**Table of maximum shift of a host atom and outward shift of the neighbours for point defects in crystals that contain sulfur**

The following entries cover 17 point defects in crystals that contain sulfur. Their maximum shift of a host atom and outward shift of the neighbours are calculated values, obtained with rev-vdW-DF2 in VASP 6.6.1.

| crystal | crystal structure | defect | max. shift of a host atom (Å) | mean outward shift of neighbours (Å) |
|---|---|---|---|---|
| NiPS3 | C2/m | S-on-Ni antisite, cell of 30 atoms | 0.58 | 0.2 |
| ZrHf2Se4S2 | P3m1 | Zr-on-Hf antisite (next to 3 S and 3 Se), cell of 36 atoms | 0.03 | 0.0 |
| GaInS2 | P6_3mc | In-on-Ga antisite, cell of 32 atoms | 0.20 | 0.1 |
| Hf2TiS6 | C2/m | Ti-on-Hf antisite, cell of 27 atoms | 0.08 | −0.1 |
| PtSnSe3S | P3m1 | Pt vacancy, cell of 23 atoms | 0.73 | −0.1 |
| NbWSe2S2 | P-6m2 | Nb-on-W antisite, cell of 24 atoms | 0.03 | 0.0 |
| ReWMo2S8 | Pmm2 | S vacancy (next to 1 Mo and 2 Re), cell of 23 atoms | 0.15 | −0.1 |
| PtSnSe2S2 | P3m1 | Sn-on-S antisite (next to 3 Sn), cell of 24 atoms | 0.12 | 0.1 |
| GeBiSbS4 | R3m | Sb-on-Ge antisite, cell of 28 atoms | 0.08 | 0.0 |
| VMoSe2S2 | P-6m2 | Mo-on-S antisite, cell of 24 atoms | 0.30 | −0.2 |
| VMoS4 | P-6m2 | V vacancy, cell of 23 atoms | 0.59 | 0.1 |
| WMo3SeS7 | Cm | Se-on-S antisite (site 7 of 7), cell of 24 atoms | 0.03 | 0.0 |
| PdSeS | P2_1/c | Pd-on-Se antisite, cell of 24 atoms | 0.51 | −0.1 |
| SnSeS | P3m1 | S-on-Sn antisite (next to 6 Se), cell of 24 atoms | 0.10 | −0.1 |
| Pt4TeSe3S4 | Cm | Se-on-Pt antisite (next to 4 S and 2 Se), cell of 24 atoms | 0.16 | 0.1 |
| WMoSe3S | P3m1 | S-on-W antisite, cell of 24 atoms | 0.23 | 0.0 |
| WMoTe2S2 | P3m1 | Mo-on-W antisite (next to 6 Te), cell of 36 atoms | 0.01 | 0.0 |

Across the table, the maximum shift of a host atom does not follow the outward shift of the neighbours in any evident way. Of the crystals listed, the Pt vacancy in PtSnSe3S has the largest maximum shift of a host atom, at 0.73 Å, and the Mo-on-W antisite in WMoTe2S2 the smallest, at 0.01 Å.